## Effective hole mass and band gap of crystals of space group R-3m

The effective hole mass and band gap shown here for 8 crystals of space group R-3m are calculated values. GPAW was used, with PBEsol as the method. All structures had been relaxed beforehand, with PBE.

```
crystal     hole mass (mₑ)  band gap (eV)
Ba2TeO               0.443            0.9
ZrSn3S8              0.959            0.6
LuTlO2               0.525            1.0
ScInN2               0.410            1.8
RbLuO2               0.918            3.2
CsKBr2               1.441            4.1
Li2TaCo3O8           2.505            0.8
KLi6BiO6             1.685            1.5
```

For Li2TaCo3O8, an effective hole mass of 2.505 mₑ is calculated, which is the largest in the table. The smallest effective hole mass is that of ScInN2, 0.410 mₑ. No clear relation between band gap and effective hole mass is seen in this table.